Crystals of space group I-4 that contain sulfur and their lattice parameter c, mean nearest-neighbour distance and density

Here we have 9 crystals of space group I-4 that contain sulfur, and for each one the table lists the lattice parameter c, mean nearest-neighbour distance and density, which we calculated with MACE-MPA-0+D3(BJ) in MACE 0.3.16.

\begin{tabular}{lrrr}
\hline
crystal & c (Å) & mean nearest-neighbour distance (Å) & density (g/cm³) \\
\hline
GaTlCu2S4 & 10.8951 & 2.32 & 5.5 \\
Al2CuAuS4 & 10.4459 & 2.29 & 4.7 \\
Cu2ZnSnS4 & 10.8006 & 2.31 & 4.7 \\
GaInCu2S4 & 10.8474 & 2.31 & 4.6 \\
ZrHfTiSiS8 & 12.7950 & 2.30 & 4.4 \\
In2CdS4 & 11.2415 & 2.49 & 4.4 \\
GaCu2BS4 & 9.7958 & 2.06 & 4.4 \\
AlGaCu2S4 & 10.4602 & 2.27 & 4.0 \\
ZnGa2S4 & 10.3893 & 2.30 & 3.8 \\
\hline
\end{tabular}

A crystal with a larger lattice parameter c here usually also has a larger mean nearest-neighbour distance, though it isn't a strict rule. Against the trend, ZrHfTiSiS8 has a larger lattice parameter c than GaTlCu2S4, 12.7950 Å against 10.8951 Å, and a mean nearest-neighbour distance that is smaller, 2.30 Å against 2.32 Å.

The 6 crystals that contain copper have a mean lattice parameter c of 10.5408 Å, and the rest have one of 11.4753 Å. The lattice parameter c spans from 9.7958 Å for GaCu2BS4 up to 12.7950 Å for ZrHfTiSiS8.